Calculations with MACE-MPA-0 in MACE supplied the minimum optical phonon frequency, formation energy, maximum zone-centre phonon frequency without LO shift and density shown for the 16 crystals of space group R3m in this table.

```
crystal      min. optical phonon at Γ (cm⁻¹)  formation energy (eV/atom)  max. phonon at Γ, no LO shift (cm⁻¹)  density (g/cm³)
CaAlInO4                               89.62                     -2.5334                                 682.1             4.48
PbTiO3                                 60.29                     -2.4571                                 571.4             7.73
Ga2Cd3O6                               26.61                     -1.4334                                 548.2             6.27
RbScPBr                                66.82                     -1.2820                                 279.0             3.53
YSc2Al2P5                              58.92                     -0.9673                                 326.7             3.50
NaAgO                                  36.45                     -0.6516                                 326.5             5.06
Pt4Si3Ge                              -66.61                     -0.4565                                 303.0            12.68
ZrC                                    78.77                     -0.3085                                 518.8             5.36
Sc2In2BN5                            -561.79                     -0.3038                                 616.0             5.99
Al2Ga3Bi2P3                            30.26                     -0.1620                                 417.1             5.04
Li4ZnIn2Co                             68.31                     -0.1504                                 369.9             4.93
Nb3Co7Mo3                              79.07                     -0.1307                                 267.0             9.52
Al2GaIn4Sb7                            21.14                     -0.1225                                 282.3             5.10
HfSi4C5                                53.57                     -0.1141                                 810.8             4.98
Si2Sn3                                 26.85                      0.1369                                 364.8             4.76
TaGaC2                                 81.04                      0.2822                                 574.1             8.49
```

Within this table there is no discernible connection between the minimum optical phonon frequency and the density. A near match in minimum optical phonon frequency (78.77 cm⁻¹ for ZrC, 79.07 cm⁻¹ for Nb3Co7Mo3) does not carry over to the density, which is 5.36 g/cm³ for ZrC and 9.52 g/cm³ for Nb3Co7Mo3. The minimum optical phonon frequency ranges from -561.79 cm⁻¹ for Sc2In2BN5 to 89.62 cm⁻¹ for CaAlInO4.

Some frequencies in the table are listed with a negative sign. These are imaginary frequencies, and their presence means that the structure is not stable as given. The calculations leave open whether all of these crystals can be prepared, and some of them exist only as computed structures.